Listed below are 18 films with (100) faces that contain oxygen together with their band gap and ionisation energy. The values come from PBE calculations performed in VASP 6.6.1. Before these calculations, all structures were relaxed with PBEsol.

| crystal | crystal structure | film | band gap (eV) | ionisation energy (eV) |
|---|---|---|---|---|
| SiGeO4(100) | Pmn2_1 | 5.6 Å | 2.8 | 8.03 |
| MgGeO3(100) | C2/m | 6.2 Å | 3.6 | 7.87 |
| PbO2(100) | Pbcn | 10.1 Å | 0.2 | 7.72 |
| NbAlO4(100) | C2/m | 5.8 Å | 3.7 | 7.54 |
| LaYV2O8(100) | I-4m2 | 10.9 Å | 2.8 | 7.04 |
| Ga2O3(100) | C2/m | 17.9 Å | 2.2 | 7.01 |
| HfMoO5(100) | Pmn2_1 | 9.6 Å | 1.5 | 6.95 |
| TaNO(100) | C2/m | 18.7 Å | 2.2 | 6.80 |
| LaSbO4(100) | Pbcn | 8.1 Å | 2.5 | 6.67 |
| AlInO3(100) | C2/m | 12.6 Å | 2.6 | 6.65 |
| MgSiO3(100) | C2/m | 5.2 Å | 2.9 | 6.31 |
| Mg2Si2SO5(100) | – | 12 Å, S at the surface | 2.5 | 5.86 |
| HfSiO4(100) | Pmn2_1 | 8.9 Å | 3.1 | 5.68 |
| Zr2SeO3(100) | – | 10 Å, Se at the surface | 0.7 | 5.66 |
| LaGaO3(100) | Pnma | 5.5 Å | 2.8 | 5.35 |
| BaCO3(100) | C2/m | 13.5 Å | 3.9 | 5.29 |
| ZrHfO4(100) | Pmmn | 8.9 Å | 3.1 | 5.06 |
| Mg2Si2SeO5(100) | – | 12 Å, Se at the surface | 0.8 | 3.94 |

In this set of crystals, the band gap shows no clear dependence on the ionisation energy. The band gap is largest for BaCO3(100) and smallest for PbO2(100), with values of 3.9 eV and 0.2 eV respectively.